For 17 cobalt-doped crystals, the maximum atomic spin moment and change in volume per atom were calculated with PBE in VASP 6.6.1. The values are given below.

| crystal | crystal structure | defect | max. spin moment of an atom (μB) | change in volume (%) |
|---|---|---|---|---|
| FePd3 | Cu3Au type | Co-doped, cell of 32 atoms | 3.295 | -0.200 |
| LaFe2BiO6 | R3 | Co-doped, cell of 30 atoms | 3.688 | -0.794 |
| AlGaAg2Te4 | I-4 | Co-doped, cell of 32 atoms | 1.686 | -1.539 |
| BiFeO3 | R3c | Co-doped, cell of 30 atoms | 3.696 | -0.738 |
| FePd | R-3m | Co-doped, cell of 32 atoms | 2.931 | -0.230 |
| LaNiIrAs2 | P4/nmm | Co-doped, cell of 30 atoms | 0.991 | -0.042 |
| Na3CuO2 | R-3c | Co-doped, cell of 24 atoms | 1.716 | 0.889 |
| ScBSe3 | I-4m2 | Co-doped, −1.5% biaxial strain in the (001) plane, cell of 25 atoms | 2.079 | 1.054 |
| AlNiAg | I4mm | Co-doped, cell of 27 atoms | 0.610 | -0.093 |
| Ag | fcc | Co-doped, cell of 27 atoms | 1.715 | -1.272 |
| CuAgS | Cmcm | Co-doped, +1.5% biaxial strain in the (001) plane, cell of 24 atoms | 1.694 | 0.322 |
| NaBiTeSe | P3m1 | Co-doped, cell of 32 atoms | 1.994 | -1.886 |
| GaInN2 | P-4m2 | Co-doped, −2% biaxial strain in the (001) plane, cell of 32 atoms | 2.628 | -0.153 |
| NiCO3 | R-3c | Co-doped, cell of 40 atoms | 2.565 | 0.385 |
| Rb2KCrF6 | Fm-3m | Co-doped, cell of 40 atoms | 2.758 | 0.222 |
| MnPd | CsCl type | Co-doped, cell of 32 atoms | 3.906 | -0.761 |
| Li2ZrMoO6 | R3 | Co-doped, cell of 40 atoms | 2.290 | -0.093 |

Change in volume per atom: maximum for Co-doped ScBSe3 (1.054 %), minimum for Co-doped NaBiTeSe (-1.886 %). Sorting by the change in volume per atom gives no clear ordering of the maximum atomic spin moment. Split by whether they contain bismuth, the crystals give mean changes in volume per atom of -1.139 % (3 crystals) and -0.108 % (the rest).